Listed below are 15 films with (11-20) faces that contain nitrogen. For each, the surface energy and mean nearest-neighbour distance were obtained by calculation with PET-MAD-S 1.6 in UPET.

| crystal | crystal structure | film | surface energy (J/m²) | mean nearest-neighbour distance (Å) |
|---|---|---|---|---|
| WMoN(11-20) | R3m | 5.7 Å | 3.21 | 2.014 |
| VN(11-20) | P6_3/mmc | 6.9 Å | 3.11 | 1.949 |
| Sc2TaNbN4(11-20) | P-6m2 | 4.6 Å | 3.09 | 2.044 |
| ZrTiN2(11-20) | R-3m | 6.2 Å | 2.90 | 2.050 |
| HfTiN2(11-20) | P-6m2 | 6.0 Å | 2.75 | 2.054 |
| ZrTaNb2N4(11-20) | P3m1 | 4.5 Å | 2.66 | 2.063 |
| ScAlInN3(11-20) | P3m1 | 4.7 Å | 2.62 | 2.082 |
| Y2ScInN4(11-20) | R3m | 8.4 Å | 2.30 | 2.216 |
| AlB2N3(11-20) | P3m1 | 4.1 Å | 1.79 | 1.535 |
| Al2InN3(11-20) | P3m1 | 9.8 Å | 1.71 | 1.889 |
| ScGaN2(11-20) | P3m1 | 8.4 Å | 1.50 | 1.943 |
| InN(11-20) | wurtzite | 10.6 Å | 1.47 | 2.115 |
| YAl2InN4(11-20) | R3m | 4.7 Å | 1.24 | 1.924 |
| AlGaPN(11-20) | R3m | 5.3 Å | 0.83 | 1.969 |
| AlGaAsN(11-20) | P3m1 | 3.5 Å | 0.15 | 1.955 |

The mean nearest-neighbour distance ranges from 1.535 Å for AlB2N3(11-20) to 2.216 Å for Y2ScInN4(11-20). For the crystals in the table, the surface energy does not follow the mean nearest-neighbour distance in any evident way. Although the mean nearest-neighbour distance of ScGaN2(11-20) (1.943 Å) is close to that of AlGaAsN(11-20) (1.955 Å), their surface energy differs markedly: 1.50 J/m² against 0.15 J/m².